**Calculated density of states near the Fermi level and degree of spin polarisation near the Fermi level of crystals that contain cobalt**

For 13 crystals that contain cobalt, density of states near the Fermi level and degree of spin polarisation near the Fermi level were calculated with PBEsol in FLEUR and are tabulated below. The mean atomic mass is taken from the formula rather than computed.

| crystal | DOS within 0.2 eV of the Fermi level (states/eV per atom) | mean atomic mass (u) | degree of spin polarisation (%) |
|---|---|---|---|
| Nb3Co3SiGe2 (P-62m) | 0.757 | 69.9 | 1.8 |
| Al4CoNiPt2 (I4mm) | 0.447 | 77.0 | 9.1 |
| Co3Rh (R-3m) | 1.300 | 69.9 | 36.9 |
| FeCo3B4 (Pm) | 0.552 | 34.5 | 42.9 |
| Al2CoCu (R3m) | 0.735 | 44.1 | 43.9 |
| Co2Cu3Ag (Pm) | 0.821 | 69.4 | 59.0 |
| CoSn (CsCl type) | 1.000 | 88.8 | 62.0 |
| Co2NiPt (P4/mmm) | 1.035 | 92.9 | 62.0 |
| FeCo6Pt (P4/mmm) | 1.161 | 75.6 | 63.4 |
| CoNiPdPt (Pmmm) | 1.382 | 104.8 | 67.6 |
| ZnCo2Ni (P4/mmm) | 1.262 | 60.5 | 70.4 |
| YCo5 (P6/mmm) | 1.551 | 63.9 | 75.8 |
| Co2Ag (P4/mmm) | 1.742 | 75.2 | 81.1 |

With 81.1 %, Co2Ag tops the table in degree of spin polarisation near the Fermi level. At the bottom is Nb3Co3SiGe2, with 1.8 %. Broadly, a crystal with a higher density of states near the Fermi level also has a higher degree of spin polarisation near the Fermi level. Compared with CoSn, Co3Rh has a higher density of states near the Fermi level (1.300 states/eV per atom, 1.000 states/eV per atom) and still a lower degree of spin polarisation near the Fermi level (36.9 %, 62.0 %).